For 13 crystals of space group R3m, the table reports the maximum atomic spin moment and mean nearest-neighbour distance. These are calculated values: VASP was used with PBE throughout. The mean atomic mass needs no calculation. It is given by the formula of each crystal.

| crystal | max. spin moment of an atom (μB) | mean nearest-neighbour distance (Å) | mean atomic mass (u) |
|---|---|---|---|
| Co3Si2SeS | 0.25 | 2.23 | 49 |
| VSi4C5 | 0.50 | 1.90 | 22 |
| Mn3CoN | 1.63 | 1.79 | 48 |
| LiFe3Co3Si4 | 1.72 | 2.35 | 42 |
| TiFeO3 | 3.43 | 1.84 | 30 |
| CaCdFe4O8 | 3.52 | 1.99 | 36 |
| LuGaFeO4 | 3.56 | 2.01 | 52 |
| Li2FeCo3O8 | 3.60 | 1.87 | 27 |
| LuMnCoO4 | 3.62 | 1.98 | 50 |
| Mn2CoAgSb2 | 3.84 | 2.54 | 87 |
| MgFe4NiO8 | 3.85 | 1.95 | 31 |
| Mn3CdTe4 | 4.37 | 2.77 | 98 |
| Mn2TeSe | 4.38 | 2.61 | 79 |

In most cases, a crystal whose mean nearest-neighbour distance is larger also has a mean atomic mass that is higher, although there are exceptions. VSi4C5 and Mn3CoN go against this tendency. The mean nearest-neighbour distance of VSi4C5 (1.90 Å) is larger than that of Mn3CoN (1.79 Å), yet its mean atomic mass (22 u) is lower than the mean atomic mass of Mn3CoN (48 u).